Crystals that contain zinc: formation energy, elastic constant C44 and longitudinal speed of sound

The table lists the formation energy, elastic constant C44 and longitudinal speed of sound of 16 crystals that contain zinc, calculated with PBE in GPAW.

```json
[
  {"crystal": "MgZnF4 (P-42_1m)", "formation energy (eV/atom)": -2.90, "C44 (GPa)": 40.66, "longitudinal speed of sound (km/s)": 6.228},
  {"crystal": "ZnO (rock salt)", "formation energy (eV/atom)": -1.27, "C44 (GPa)": 83.10, "longitudinal speed of sound (km/s)": 6.169},
  {"crystal": "MgZn5O6 (P31m)", "formation energy (eV/atom)": -1.62, "C44 (GPa)": 38.76, "longitudinal speed of sound (km/s)": 6.025},
  {"crystal": "ZnO (wurtzite)", "formation energy (eV/atom)": -1.42, "C44 (GPa)": 36.82, "longitudinal speed of sound (km/s)": 5.814},
  {"crystal": "LiMg2Zn (Heusler)", "formation energy (eV/atom)": -0.14, "C44 (GPa)": 48.99, "longitudinal speed of sound (km/s)": 5.469},
  {"crystal": "ZnS (zinc blende)", "formation energy (eV/atom)": -0.82, "C44 (GPa)": 46.06, "longitudinal speed of sound (km/s)": 5.346},
  {"crystal": "Mg3ZnSe4 (Pm-3m)", "formation energy (eV/atom)": -1.02, "C44 (GPa)": 40.37, "longitudinal speed of sound (km/s)": 5.023},
  {"crystal": "ZnGeAs2 (I-42d)", "formation energy (eV/atom)": -0.17, "C44 (GPa)": 47.84, "longitudinal speed of sound (km/s)": 4.643},
  {"crystal": "Lu2ZnS4 (spinel)", "formation energy (eV/atom)": -1.66, "C44 (GPa)": 37.12, "longitudinal speed of sound (km/s)": 4.452},
  {"crystal": "YZn (CsCl type)", "formation energy (eV/atom)": -0.36, "C44 (GPa)": 43.86, "longitudinal speed of sound (km/s)": 4.336},
  {"crystal": "ZnSe (wurtzite)", "formation energy (eV/atom)": -0.71, "C44 (GPa)": 22.55, "longitudinal speed of sound (km/s)": 4.251},
  {"crystal": "Y2ZnSe4 (spinel)", "formation energy (eV/atom)": -1.53, "C44 (GPa)": 27.16, "longitudinal speed of sound (km/s)": 4.215},
  {"crystal": "Zn2CdHgS4 (P3m1)", "formation energy (eV/atom)": -0.59, "C44 (GPa)": 18.87, "longitudinal speed of sound (km/s)": 4.145},
  {"crystal": "Zn2TeSe (P3m1)", "formation energy (eV/atom)": -0.56, "C44 (GPa)": 20.02, "longitudinal speed of sound (km/s)": 3.909},
  {"crystal": "BaZn2TeC (P3m1)", "formation energy (eV/atom)": -0.02, "C44 (GPa)": 25.91, "longitudinal speed of sound (km/s)": 3.545},
  {"crystal": "Zn2HgTeSe2 (P3m1)", "formation energy (eV/atom)": -0.47, "C44 (GPa)": 17.80, "longitudinal speed of sound (km/s)": 3.444}
]
```

The longitudinal speed of sound ranges from 3.444 km/s for Zn2HgTeSe2 to 6.228 km/s for MgZnF4. The longitudinal speed of sound mostly follows the elastic constant C44, being higher in crystals whose elastic constant C44 is higher. ZnGeAs2 and MgZn5O6 run against the tendency. ZnGeAs2 has the higher elastic constant C44, 47.84 GPa against 38.76 GPa, yet the lower longitudinal speed of sound, 4.643 km/s against 6.025 km/s. Averaged over the 3 crystals that contain oxygen, the longitudinal speed of sound is 6.003 km/s. Over the others it is 4.539 km/s.